## Calculated band gaps for crystals of space group P-4m2

Here we look at 14 crystals of space group P-4m2. Their band gaps were calculated with r2SCAN+D3(BJ) in GPAW and are given in the table. The geometries were not relaxed in this step, but earlier with PBEsol. Note for the mean atomic mass: it comes from the formula alone, not from the calculations.

| crystal | mean atomic mass (u) | band gap (eV) |
|---|---|---|
| Al3GaAs2P2 | 45.31 | 1.8 |
| CaZnO2 | 34.36 | 1.7 |
| Zn2TeSe | 84.33 | 1.5 |
| ZnCdTe2 | 108.25 | 1.5 |
| Al3GaSb2As2 | 68.00 | 1.3 |
| RbCaInP2 | 60.46 | 1.2 |
| Cd4Se3S | 89.83 | 1.1 |
| HgZnTe2 | 130.29 | 0.7 |
| Al2BiAs | 84.47 | 0.6 |
| SiGe3 | 61.49 | 0.6 |
| CdSnAs2 | 95.24 | 0.0 |
| Ge3C | 57.48 | 0.0 |
| AlSbP2 | 52.67 | 0.0 |
| Ge3Sn | 84.15 | 0.0 |

Knowing the mean atomic mass of a crystal here tells us little about its band gap. Zn2TeSe (84.33 u) and Al2BiAs (84.47 u) match closely in mean atomic mass. In band gap they are clearly apart, with 1.5 eV and 0.6 eV.

These calculations say nothing about whether every crystal here can be synthesised. Some of them are known only from calculations.